**The volume per atom and formation energy of crystals that contain tellurium**

The volume per atom and formation energy of 10 crystals that contain tellurium were computed with PBE. VASP was used for all runs, and the table shows the results.

\begin{tabular}{lrr}
\hline
crystal & volume per atom (Å³) & formation energy (eV/atom) \\
\hline
MgZnTe2O8 (P2) & 11.57 & -1.3527 \\
CrMoTeO9 (Amm2) & 13.81 & -1.2556 \\
GaBiTeO2 (I4mm) & 18.12 & -0.8305 \\
Sn2TeS3 (R-3m) & 26.98 & -0.2865 \\
Li4SiGeTe6 (Cm) & 30.83 & -0.5240 \\
Cd8Te3Se4S (P3m1) & 31.67 & -0.5382 \\
Pb2TeSe (Imma) & 32.59 & -0.4809 \\
Ge2BiSb3Te8 (C222) & 32.76 & -0.0177 \\
GeSnTe4 (Cmmm) & 34.10 & 0.1672 \\
K6SbPTe8 (Amm2) & 39.83 & -0.6379 \\
\hline
\end{tabular}

The highest formation energy belongs to GeSnTe4, at 0.1672 eV/atom. The lowest belongs to MgZnTe2O8, at -1.3527 eV/atom. As a tendency, the formation energy is higher in crystals whose volume per atom is larger. K6SbPTe8 and Sn2TeS3 break the tendency. With 39.83 Å³, K6SbPTe8 has a larger volume per atom than Sn2TeS3, which has 26.98 Å³. Yet the formation energy of K6SbPTe8, -0.6379 eV/atom, is lower than that of Sn2TeS3, -0.2865 eV/atom.